These are my PBE results from GPAW for 12 crystals that contain chromium, listing the volume per atom and net spin moment per atom of each.

```
crystal             volume per atom (Å³)  net moment per atom (μB)
CrAuS2 (R3m)                       18.32                      0.75
CrWSiN (Pmm2)                      11.89                      0.09
LaCr2BO6 (R32)                     10.77                      0.60
NbCrW3N5 (P3m1)                    10.06                      0.07
CrRh3 (Cu3Au type)                 13.69                      0.31
CrWSb2 (P-6m2)                     19.56                      0.68
MnCrP2 (P-3m1)                     12.50                      0.34
Cr5Te8 (P-3m1)                     25.31                      1.10
CrCdF4 (I4/mcm)                    13.29                      0.67
Zr2CrCN2 (P-3m1)                   11.25                      0.39
Ti2CrN3 (P-3m1)                     9.33                      0.37
Cr2TeSe (P-3m1)                    21.11                      1.94
```

Of all the entries, Cr5Te8 comes out with the largest volume per atom (25.31 Å³), while the smallest volume per atom belongs to Ti2CrN3 (9.33 Å³). Crystals with a larger net spin moment per atom mostly have a larger volume per atom as well, though not in every case.

It doesn't hold for every pair. For LaCr2BO6 I get a net spin moment per atom of 0.60 μB and a volume per atom of 10.77 Å³, for CrRh3 a net spin moment per atom of 0.31 μB and a volume per atom of 13.69 Å³, so LaCr2BO6 has the larger net spin moment per atom but its volume per atom is smaller. Likewise, Ti2CrN3 has a larger net spin moment per atom than CrWSiN (0.37 μB compared with 0.09 μB), and still its volume per atom is smaller, at 9.33 Å³ compared with 11.89 Å³. The 4 crystals that contain nitrogen have a mean volume per atom of 10.63 Å³, the others one of 16.82 Å³. Volumes from PBE are usually slightly too large, and the densities slightly too low as a result.